The densities of states near the Fermi level of 17 crystals of space group P4/mmm are shown below. They were computed with CP2K at the PBE level. The crystal structures had been relaxed with LDA before these calculations. Unlike the other values, the mean atomic mass follows directly from the formula.

```
crystal     mean atomic mass (u)  DOS within 0.2 eV of the Fermi level (states/eV per atom)
MnIr                      123.58                                                      0.883
La2ScFeSe6                 85.24                                                      0.983
Ba2TaBiO6                  76.06                                                      0.098
InPb2AsO6                  70.01                                                      0.043
ZrNbPb2O6                  69.45                                                      0.334
TiMnPb2O6                  61.32                                                      0.134
SrNbSeO2                   58.30                                                      0.301
LuTi2BiO6                  57.57                                                      0.584
Mn2FeNi                    56.10                                                      1.303
MnFe3                      55.62                                                      0.898
Mn6ZnInN2                  53.78                                                      0.725
Ca2TaSnO6                  47.58                                                      0.404
Sr2NbMoO6                  46.01                                                      0.228
Sr2TiRuO6                  42.02                                                      0.347
MnAl2Ni                    41.90                                                      0.408
Al6CuAg                    41.66                                                      0.351
Sr2TiMoO6                  41.51                                                      0.239
```

Among these crystals, the density of states near the Fermi level is highest for Mn2FeNi and lowest for InPb2AsO6. The values are 1.303 states/eV per atom and 0.043 states/eV per atom. Knowing the mean atomic mass of a crystal in this table says little about its density of states near the Fermi level. Averaged over the 3 crystals that contain iron, the density of states near the Fermi level is 1.061 states/eV per atom. Averaged over the others, it is 0.363 states/eV per atom.